Longitudinal speed of sound, Young's modulus and bulk modulus of crystals of space group R3m that contain carbon

This table contains 18 crystals of space group R3m that contain carbon. Their longitudinal speed of sound, Young's modulus and bulk modulus were computed with PET-OMat-S in UPET 0.3.1.

| crystal | longitudinal speed of sound (km/s) | Young's modulus (GPa) | bulk modulus (GPa) |
|---|---|---|---|
| HfWCN | 5.9 | 391 | 293 |
| HfMoCN | 6.5 | 380 | 271 |
| TaVWC2 | 6.0 | 352 | 269 |
| Hf2Ti3C2N3 | 7.4 | 411 | 251 |
| Zr2Ti5C3N4 | 8.9 | 388 | 249 |
| HfNb2CrC4 | 7.2 | 382 | 248 |
| ZrCrCN | 7.9 | 337 | 232 |
| HfCrCN | 6.4 | 347 | 222 |
| HfTaVC2 | 5.9 | 327 | 217 |
| ZrNbMoC2 | 6.8 | 270 | 207 |
| HfSi4C5 | 7.8 | 244 | 188 |
| VAlC2 | 8.2 | 151 | 164 |
| HfVSiC | 5.3 | 144 | 163 |
| NbSi3Ge3C | 4.8 | 51 | 79 |
| Si8PbC | 5.5 | 71 | 75 |
| VInGeC | 3.9 | 26 | 71 |
| SiGe3Sn3C | 4.4 | 81 | 60 |
| Ge3Sn2Pb2C | 3.4 | 55 | 45 |

Among the crystals listed, HfWCN has the highest bulk modulus, at 293 GPa, and Ge3Sn2Pb2C the lowest, at 45 GPa. Crystals with a higher Young's modulus tend to have a higher bulk modulus as well. An exception is formed by SiGe3Sn3C and NbSi3Ge3C: SiGe3Sn3C has the higher Young's modulus (81 GPa against 51 GPa), yet its bulk modulus is lower (60 GPa against 79 GPa). A further exception is formed by Hf2Ti3C2N3 and HfMoCN: Hf2Ti3C2N3 has the higher Young's modulus of the two (411 GPa against 380 GPa), yet its bulk modulus is lower than that of HfMoCN (251 GPa against 271 GPa). Averaged over the 4 crystals that contain germanium, the bulk modulus is 64 GPa, compared with 218 GPa for the rest of the table. A steady rise of the bulk modulus is found along the series HfCrCN 222 GPa, HfMoCN 271 GPa, HfWCN 293 GPa, where only one element changes down a group.